A table of surface energy and mean nearest-neighbour distance for films with (001) faces

For 14 films with (001) faces, surface energy and mean nearest-neighbour distance were computed with UPET at the PET-MAD-S 1.6 level and are collected below.

| crystal | crystal structure | film | surface energy (J/m²) | mean nearest-neighbour distance (Å) |
|---|---|---|---|---|
| PbSe(001) | rock salt | 12.2 Å | 0.2 | 2.833 |
| BaTiS4(001) | C2/c | 13.9 Å | 0.3 | 2.320 |
| Pb(001) | fcc | 14.8 Å | 0.4 | 3.418 |
| RuSe2(001) | Pa-3 | 5.9 Å | 1.1 | 2.418 |
| SrPtSi(001) | P2_13 | 12.9 Å | 1.2 | 2.581 |
| Nb5Te4(001) | I4/m | 3.6 Å | 1.2 | 2.762 |
| WMo2Si6(001) | C222 | 19.9 Å | 1.8 | 2.527 |
| TiSi2(001) | Fddd | 8.5 Å | 1.9 | 2.493 |
| ZrSi(001) | Cmcm | 9.4 Å | 2.0 | 2.560 |
| TiC(001) | rock salt | 8.6 Å | 2.0 | 2.120 |
| SnO2(001) | rutile | 8.1 Å | 2.2 | 2.000 |
| IrO2(001) | rutile | 6.3 Å | 2.8 | 1.912 |
| Hf2TiN3(001) | Immm | 14.2 Å | 3.0 | 2.163 |
| Ti3CN2(001) | Immm | 18.2 Å | 3.0 | 2.091 |

A larger mean nearest-neighbour distance mostly goes with a lower surface energy, though not in every case. This does not hold for ZrSi(001) and BaTiS4(001): ZrSi(001) has the larger mean nearest-neighbour distance (2.560 Å against 2.320 Å), but its surface energy is higher (2.0 J/m² against 0.3 J/m²).